### Calculated band gaps of crystals with the zinc-blende structure

The band gaps of 7 crystals with the zinc-blende structure were computed with VASP, using rSCAN, and are shown in the following table. The crystal structures had been relaxed with r2SCAN before these calculations. The mean atomic mass is given by the formula of each crystal and was not computed.

```
crystal	band gap (eV)	mean atomic mass (u)
GeC	1.93	42.3
InSb	0.00	118.3
GaAs	0.91	72.3
NbSi	0.00	60.5
SiC	1.75	20.0
MgSe	3.28	51.6
GaSb	0.37	95.7
```

In most cases, the crystals with a higher mean atomic mass are those with a smaller band gap. Compare MgSe with SiC. The mean atomic mass of MgSe is higher (51.6 u against 20.0 u), while its band gap is larger (3.28 eV against 1.75 eV), contrary to the tendency.